For 7 crystals of three elements, the Young's modulus and c-axis lattice thermal conductivity at 300 K were computed at the PBEsol level with GPAW. The results are collected in the table.

```json
[
  {"crystal": "CsLiTe (P4/nmm)", "Young's modulus (GPa)": 24.7, "c-axis lattice thermal conductivity at 300 K (W/(m K))": 0.64},
  {"crystal": "NaLiTe (P4/nmm)", "Young's modulus (GPa)": 37.2, "c-axis lattice thermal conductivity at 300 K (W/(m K))": 2.16},
  {"crystal": "MgCdSe2 (P-4m2)", "Young's modulus (GPa)": 41.2, "c-axis lattice thermal conductivity at 300 K (W/(m K))": 5.97},
  {"crystal": "RbBiSe2 (R-3m)", "Young's modulus (GPa)": 50.3, "c-axis lattice thermal conductivity at 300 K (W/(m K))": 1.26},
  {"crystal": "RbYS2 (R-3m)", "Young's modulus (GPa)": 72.1, "c-axis lattice thermal conductivity at 300 K (W/(m K))": 3.08},
  {"crystal": "GaAlAs2 (P3m1)", "Young's modulus (GPa)": 99.6, "c-axis lattice thermal conductivity at 300 K (W/(m K))": 27.62},
  {"crystal": "Al3As2P (P3m1)", "Young's modulus (GPa)": 105.0, "c-axis lattice thermal conductivity at 300 K (W/(m K))": 37.29}
]
```

Among the crystals listed, Al3As2P has the highest Young's modulus, at 105.0 GPa, and CsLiTe the lowest, at 24.7 GPa. The Young's modulus is mostly higher where the c-axis lattice thermal conductivity at 300 K is higher. This tendency is not followed by NaLiTe and RbBiSe2. Although NaLiTe has the higher c-axis lattice thermal conductivity at 300 K (2.16 W/(m K) against 1.26 W/(m K)), its Young's modulus is lower (37.2 GPa against 50.3 GPa).